Listed below are the formation energy and volume per atom of 16 crystals that contain aluminium. None of the values is taken from experiment: each was calculated with PBEsol, with Quantum ESPRESSO used for the runs.

| crystal | structure | formation energy (eV/atom) | volume per atom (Å³) |
|---|---|---|---|
| SrCa3Al6O13 | R3m | -3.06 | 15.110 |
| Sc2Zn2AlInO8 | Cm | -2.41 | 11.843 |
| AlCuO2 | P3m1 | -1.65 | 10.921 |
| ScAlGa2N4 | Pm | -1.06 | 11.820 |
| Ga3AlN4 | P3m1 | -0.83 | 11.158 |
| Al4CoNi2Ru | Pmmm | -0.65 | 12.014 |
| LiTiAlPd | F-43m | -0.60 | 14.105 |
| NbAlRu2 | P4/mmm | -0.57 | 14.357 |
| Al3CuRu2 | P4/mmm | -0.56 | 13.105 |
| TiTaAl2 | I4/mmm | -0.34 | 15.966 |
| AlGaIn2As4 | P-4m2 | -0.27 | 25.360 |
| AlGa3Sb2P2 | P3m1 | -0.22 | 24.152 |
| TaAl | P4/mmm | -0.22 | 16.339 |
| Al2GaSb2N | Cm | -0.22 | 20.903 |
| AlGa2Sb2P | I-4m2 | -0.15 | 25.690 |
| AlInSbN | R3m | -0.01 | 21.237 |

- The volume per atom ranges from 10.921 Å³ for AlCuO2 to 25.690 Å³ for AlGa2Sb2P.
- A tendency can be seen in the table: where the formation energy is higher, the volume per atom is usually larger too.
- The trend does not hold for Ga3AlN4 and SrCa3Al6O13: although Ga3AlN4 has the higher formation energy of the two (-0.83 eV/atom against -3.06 eV/atom), its volume per atom of 11.158 Å³ is smaller than the 15.110 Å³ of SrCa3Al6O13.
- A mean volume per atom of 22.995 Å³ is obtained for the 4 crystals that contain antimony, and one of 14.341 Å³ for the rest.